Films that contain sodium compared by mean nearest-neighbour distance and surface energy

For 10 films that contain sodium, the mean nearest-neighbour distance and surface energy were calculated with PET-OMAD-S in UPET. The results are listed in the table below.

| crystal | crystal structure | film | mean nearest-neighbour distance (Å) | surface energy (J/m²) |
|---|---|---|---|---|
| NaBeAs(11-20) | P6_3/mmc | 9.6 Å | 2.387 | 0.9 |
| NaAlSeS(11-20) | R3m | 5.4 Å | 2.439 | 0.6 |
| NaBiS2(11-20) | R-3m | 8.1 Å | 2.625 | 0.4 |
| NaAlSi(100) | P4/nmm | 10.3 Å | 2.703 | 0.7 |
| NaAlGe(100) | P4/nmm | 6.2 Å | 2.718 | 0.7 |
| K2Na3Cl5(100) | I4/mmm | 8.4 Å | 2.814 | 0.2 |
| NaBiTe2(11-20) | R3m | 7.9 Å | 2.883 | 0.2 |
| Na2CdSnTe4(100) | I-42m | 8.2 Å | 2.908 | 0.2 |
| K4NaCl5(010) | Immm | 9.2 Å | 3.001 | 0.1 |
| NaBi(110) | P4/mmm | 4.9 Å | 3.219 | 0.3 |

Sorted by mean nearest-neighbour distance, the crystals fall roughly into the reverse order by surface energy. A larger mean nearest-neighbour distance usually comes with a lower surface energy. NaAlGe(100) and NaBiS2(11-20) run against this tendency. Although the mean nearest-neighbour distance of NaAlGe(100) is larger, 2.718 Å as against 2.625 Å, its surface energy (0.7 J/m²) is higher than that of NaBiS2(11-20) (0.4 J/m²). Of the crystals in the table, 3 contain aluminium. Their mean surface energy is 0.7 J/m², against 0.3 J/m² for the remaining crystals. Of the crystals listed, NaBeAs(11-20) has the highest surface energy, 0.9 J/m², and K4NaCl5(010) has the lowest, 0.1 J/m².